Crystals of four elements: volume per atom and net spin moment per atom outside the frozen 4f shells

For 6 crystals of four elements, the volume per atom and net spin moment per atom outside the frozen 4f shells were calculated with PBE using VASP and are given below. Unlike the other columns, the mean atomic mass is derived directly from the formula rather than calculated.

```
crystal               volume per atom (Å³)  net moment per atom, without frozen 4f (μB)  mean atomic mass (u)
DyFe4Ni5Au2 (P4/mbm)                  13.7                                         1.06                 89.44
TmMn6InSn5 (P-6m2)                    17.8                                         1.05                 92.84
Tm2Mn9Co3As7 (Pm)                     14.4                                         0.64                 73.03
Tb2V5Co6Ni6 (R-3m)                    13.2                                         0.00                 67.28
SmCr2AlCu2 (P6/mmm)                   17.0                                         0.00                 68.07
Nd2CdCo4Ge4 (Cmcm)                    17.6                                         0.00                 84.29
```

- For the 3 crystals that contain cobalt, the mean net spin moment per atom outside the frozen 4f shells amounts to 0.21 μB. For all others it is 0.70 μB.
- In most cases, the net spin moment per atom outside the frozen 4f shells is larger where the mean atomic mass is higher.
- One departure is seen for TmMn6InSn5, whose mean atomic mass of 92.84 u is higher than the 89.44 u of DyFe4Ni5Au2, while its net spin moment per atom outside the frozen 4f shells of 1.05 μB is smaller than the 1.06 μB of DyFe4Ni5Au2.